Calculated electron affinity, band gap and ionisation energy for films with (100) faces

We calculated electron affinity, band gap and ionisation energy for 11 films with (100) faces. All values come from PBEsol calculations carried out in VASP. The crystal structures used here had been relaxed beforehand with PBE.

```
crystal          crystal structure    film  electron affinity (eV)  band gap (eV)  ionisation energy (eV)
SnO2(100)                   rutile   4.8 Å                     6.3          1.748                    8.07
TiO2(100)                 I4_1/amd   3.8 Å                     4.9          2.581                    7.45
ZrO2(100)                   Pca2_1  13.3 Å                     3.6          3.594                    7.24
SiO2(100)                   Pna2_1  10.3 Å                     4.7          2.253                    7.00
SrTiO3(100)                 I4/mcm  11.1 Å                     3.8          2.460                    6.22
Ta2O5(100)                    Cmmm   5.8 Å                     3.9          2.192                    6.12
ZrTiO4(100)                   C2/m   5.1 Å                     3.7          2.227                    5.97
BaSn2PbO6(100)               I-42m   8.8 Å                     4.8          0.977                    5.80
BaZrS3(100)                   Pnma  10.8 Å                     4.8          0.954                    5.77
GaIn2SbAs2(100)               Imm2   8.8 Å                     4.0          0.828                    4.87
As2Te3(100)                   C2/m  20.9 Å                     4.4          0.476                    4.85
```

In most pairs of crystals, the one with the higher ionisation energy also has the larger band gap. The tendency does not hold for SnO2(100) and SrTiO3(100). Although the ionisation energy of SnO2(100) is higher (8.07 eV compared with 6.22 eV), its band gap of 1.748 eV is smaller than the 2.460 eV of SrTiO3(100). Averaged over the 8 crystals that contain oxygen, the band gap is 2.254 eV, while the remaining crystals average 0.753 eV. Of all the entries, ZrO2(100) reaches the largest band gap and As2Te3(100) the smallest, with 3.594 eV and 0.476 eV respectively.